## Crystals of space group P-43m that contain nitrogen: estimated Vickers hardness, formation energy and entropy at 298 K

Here we collect the estimated Vickers hardness, formation energy and entropy at 298 K of 9 crystals of space group P-43m that contain nitrogen. The values come from calculations with PBEsol, run in VASP.

```
crystal  estimated Vickers hardness (GPa)  formation energy (eV/atom)  entropy at 298 K (J/(K·mol of atoms))
In4PN3                                6.3                      0.0570                                   25.9
In4P3N                                4.9                     -0.0634                                   30.8
Ga4P3N                                8.7                     -0.3068                                   24.8
Ga4PN3                               12.3                     -0.3609                                   19.7
Ga3BN4                               20.9                     -0.6227                                   13.2
Al4P3N                                8.3                     -0.6369                                   19.0
GaB3N4                               36.2                     -0.8691                                    6.8
Al4PN3                               12.4                     -0.9969                                   13.8
AlB3N4                               36.6                     -1.1161                                    5.6
```

Crystals with a higher formation energy mostly have a higher entropy at 298 K as well. An exception is In4PN3. Its formation energy of 0.0570 eV/atom is higher than the -0.0634 eV/atom of In4P3N. Its entropy at 298 K of 25.9 J/(K·mol of atoms) is lower than the 30.8 J/(K·mol of atoms) of In4P3N. Along Al4P3N -0.6369 eV/atom, Ga4P3N -0.3068 eV/atom, In4P3N -0.0634 eV/atom, only one element is replaced, each time by the next one down its group. Each step raises the formation energy. The mean formation energy is -0.9166 eV/atom for the 3 crystals that contain aluminium. It is -0.3610 eV/atom for the remaining ones.